## Densities across crystals that contain iron

This entry collects densities of 12 crystals that contain iron. We calculated everything with revTPSS, using VASP. The mean atomic mass doesn't depend on the calculations at all. It follows from the formula.

```
crystal      structure  mean atomic mass (u)  density (g/cm³)
Fe2CoPb          F-43m                  94.5           11.601
MnFeNiPt          P4mm                  91.1           11.990
NbFeAs    half-Heusler                  74.6            8.202
Fe2CoSn          F-43m                  72.3            9.391
BiFeO3             R3m                  62.6            8.135
Fe3As       Cu3Au type                  60.6            8.288
GaFe3       Cu3Au type                  59.3            8.423
FeNi3       Cu3Au type                  58.0            9.074
FeNi              R-3m                  57.3            8.763
Fe2PBr            R-3m                  55.6            6.322
FeB           I4_1/amd                  33.3            7.075
FeB4              Pnnm                  19.8            4.679
```

On the whole, crystals with a higher density also have a higher mean atomic mass, though not every pair follows this. Compare FeNi3 with NbFeAs: density is 9.074 g/cm³ and 8.202 g/cm³, mean atomic mass is 58.0 u and 74.6 u. So FeNi3 has the higher density but the lower mean atomic mass. Although the atoms of NbFeAs are heavier on average than those of FeNi3, NbFeAs is the less dense one. Its volume per atom is 15.1 Å³ compared with 10.6 Å³, and that more than makes up for the extra mass. The 3 crystals that contain nickel have a mean density of 9.942 g/cm³. For the others the mean is 8.013 g/cm³. MnFeNiPt comes out with the highest density, 11.990 g/cm³. The lowest density belongs to FeB4, at 4.679 g/cm³.